**Density of states near the Fermi level, work function and mean nearest-neighbour distance across films with (010) faces**

Computed with PBEsol (VASP 6.6.1): density of states near the Fermi level, work function and mean nearest-neighbour distance for 11 films with (010) faces.

```
crystal          crystal structure   film  DOS within 0.2 eV of the Fermi level (states/eV per atom)  work function (eV)  mean nearest-neighbour distance (Å)
ScTi2N3(010)                  Immm  6.4 Å                                                        0.4               2.751                                 2.08
WMo2(010)                     Fmmm  4.4 Å                                                        1.0               4.557                                 2.56
NiGe(010)                     Pnma  3.5 Å                                                        0.7               4.914                                 2.36
TiAl3NiPt(010)                Amm2  5.8 Å                                                        0.6               4.493                                 2.58
NaLaZn2Ag2(010)                 Cm  4.7 Å                                                        0.6               3.496                                 2.75
Co2P(010)                     Pnma  6.9 Å                                                        1.2               4.958                                 2.17
GaInSb2(010)                    Cm  8.6 Å                                                        0.3               4.358                                 2.79
Fe3Ni2(010)                   Fmmm  3.8 Å                                                        1.1               4.816                                 2.36
ZrNb2CN2(010)                 Immm  4.5 Å                                                        0.5               2.983                                 2.15
Al3Ni(010)                    C2/m  6.9 Å                                                        0.5               4.223                                 2.53
Zr3Hf2N5(010)                 Immm  6.8 Å                                                        0.3               2.226                                 2.19
```

Crystals with a higher density of states near the Fermi level mostly have a larger work function too. One exception is ZrNb2CN2(010). Its density of states near the Fermi level is higher than that of GaInSb2(010) (0.5 states/eV per atom vs 0.3 states/eV per atom), but its work function is smaller (2.983 eV vs 4.358 eV).